The following entries cover 7 point defects in crystals that contain sulfur. Their distance to the site's neighbours, substitution energy and change in volume per atom are calculated values, obtained with optB88-vdW in CP2K.

```
crystal    crystal structure                                                               defect  mean distance to neighbours (Å)  substitution energy (eV)  change in volume (%)
PtSn2Se5S               P3m1                                            I-doped, cell of 36 atoms                             2.81                      0.32                  2.27
TiS2                I4_1/amd                                           Sc-doped, cell of 24 atoms                             2.55                     -0.36                  1.96
Nb2WMoS8                Pmm2                                           Ta-doped, cell of 24 atoms                             2.46                     -0.18                  0.06
NbSnSe2S2               P3m1                                           Ta-doped, cell of 24 atoms                             2.58                     -0.09                 -0.01
K2SnAs2S6                P-3                                           Mg-doped, cell of 33 atoms                             2.53                     -0.57                 -0.82
Hf2TeSe2S               P3m1                                           As-doped, cell of 24 atoms                             2.67                      0.82                 -1.54
HfSnS4                  P2/m  Sc-doped, +1.5% biaxial strain in the (100) plane, cell of 24 atoms                             2.59                      0.37                 -1.72
```

No crystal in the table exceeds the distance to the site's neighbours of I-doped PtSn2Se5S, which is 2.81 Å, and none falls below that of Ta-doped Nb2WMoS8, which is 2.46 Å. As a rule, though not without exceptions, the crystals whose distance to the site's neighbours is larger also have the higher substitution energy. One exception is I-doped PtSn2Se5S: its distance to the site's neighbours of 2.81 Å is larger than the 2.67 Å of As-doped Hf2TeSe2S, but its substitution energy, 0.32 eV, is lower than that of As-doped Hf2TeSe2S, 0.82 eV. The 3 crystals that contain selenium have a mean distance to the site's neighbours of 2.69 Å, against 2.53 Å for the others.

Only neutral defects are treated, and the energies refer to atoms exchanged with the pure elements.